This table covers 11 crystals of three elements. Its columns give the mean nearest-neighbour distance and density of states near the Fermi level, computed with r2SCAN using the unnamed code.

| crystal | structure | mean nearest-neighbour distance (Å) | DOS within 0.2 eV of the Fermi level (states/eV per atom) |
|---|---|---|---|
| GeSn2Pb2 | Imm2 | 2.7987 | 0.18 |
| Ti2AlW | P4/mmm | 2.7367 | 0.55 |
| TiZnPt2 | Heusler | 2.6883 | 0.61 |
| Ti2NiMo | Heusler | 2.6525 | 0.48 |
| Ti3MoSi4 | Pmmm | 2.5710 | 0.54 |
| GaNi4Ge3 | Im-3m | 2.5258 | 0.38 |
| NbCoMo | Ima2 | 2.5189 | 1.00 |
| NiIrSi2 | Pmc2_1 | 2.3258 | 0.31 |
| ZrTi4N5 | R-3m | 2.1391 | 0.41 |
| CaGaC | P4/nmm | 2.1249 | 0.77 |
| Cu2HN | R3m | 1.5148 | 0.13 |

Now compare the mean nearest-neighbour distance with the density of states near the Fermi level. In this table there is no clear relation between them.